Calculated formation energy, mean nearest-neighbour distance and density for crystals that contain niobium

Here are 17 crystals that contain niobium with their formation energy, mean nearest-neighbour distance and density. These values come from SCAN calculations run in VASP.

```
crystal     structure  formation energy (eV/atom)  mean nearest-neighbour distance (Å)  density (g/cm³)
NbGeAsO6         P312                     -1.7491                               1.9225              5.1
Ta2Nb3VN6          P3                     -1.2986                               2.0617              9.7
Ca2TiNbO6      P4/mmm                     -3.2823                               2.0952              4.3
HfTiNbN3         P3m1                     -1.6570                               2.1693              9.4
TaNbCN           Pmm2                     -0.7560                               2.2241             11.2
TaNb2N3           R32                     -1.2611                               2.2270             10.4
Nb2NiSi2         Immm                     -0.7436                               2.4125              7.1
NbVP2            Imm2                     -0.9356                               2.4324              5.9
NbCu3Se4        P-43m                     -0.5628                               2.4425              5.6
NbVSi            P3m1                      0.0391                               2.4467              6.0
NbCu        NiAs type                      0.5150                               2.4533              8.1
TiNbSi2         P-6m2                     -0.3874                               2.6709              5.3
Nb3Sn           Pm-3n                     -0.2572                               2.7204              8.9
NbCu          WC type                      0.2559                               2.7355              8.7
Hf3Nb2Se10     I4/mmm                     -0.7381                               2.7840              7.5
NbTe4          P4/mcc                     -0.3457                               2.8807              6.7
NaMg14Nb        P-6m2                      0.1037                               3.0696              2.1
```

There is a general tendency for the mean nearest-neighbour distance to be larger when the formation energy is higher, but it is a tendency, not a strict rule. NbVSi and Hf3Nb2Se10 go against the trend. The formation energy is higher for NbVSi (0.0391 eV/atom versus -0.7381 eV/atom), but the mean nearest-neighbour distance of NbVSi (2.4467 Å) is smaller than that of Hf3Nb2Se10 (2.7840 Å).

Averaged over the 3 crystals that contain titanium, the formation energy comes to -1.7756 eV/atom, compared with -0.5524 eV/atom for the remaining ones. The formation energy ranges from -3.2823 eV/atom for Ca2TiNbO6 up to 0.5150 eV/atom for NbCu (NiAs type).